In the unnamed code, we ran r2SCAN calculations on 7 crystals of three elements. The table holds the resulting volume per atom, maximum atomic spin moment and density. You do not need a calculation for the mean atomic mass: it is determined by the formula alone.

```
crystal  structure  mean atomic mass (u)  volume per atom (Å³)  max. spin moment of an atom (μB)  density (g/cm³)
CdNiO2        P3m1                    51                  13.6                              1.57            6.215
ErTaC2        R-3m                    93                  12.7                              2.94           12.175
LiCr3O8       Pnnm                    24                  11.6                              2.30            3.474
ZrCoO3         R-3                    40                  11.6                              2.64            5.689
ZrCrN2      P4/mmm                    43                  10.9                              2.75            6.523
Mg2NiO3       Immm                    26                   9.2                              1.64            4.682
FeCoB2      Pmn2_1                    34                   7.8                              1.86            7.233
```

- Of all crystals in the table, ErTaC2 has the highest density (12.175 g/cm³), and LiCr3O8 has the lowest density (3.474 g/cm³).
- In most cases, the crystals whose density is higher are also those whose mean atomic mass is higher.
- FeCoB2 and CdNiO2 go against this tendency. The density is 7.233 g/cm³ for FeCoB2 and 6.215 g/cm³ for CdNiO2, so it is higher for FeCoB2, but the mean atomic mass of FeCoB2 is lower: 34 u compared with 51 u.
- Because density equals the mean atomic mass divided by the volume per atom, CdNiO2 can be less dense than FeCoB2 despite its heavier atoms. Its volume per atom is 13.6 Å³, against 7.8 Å³ for FeCoB2.
- The 4 crystals that contain oxygen have a mean density of 5.015 g/cm³, the others one of 8.644 g/cm³.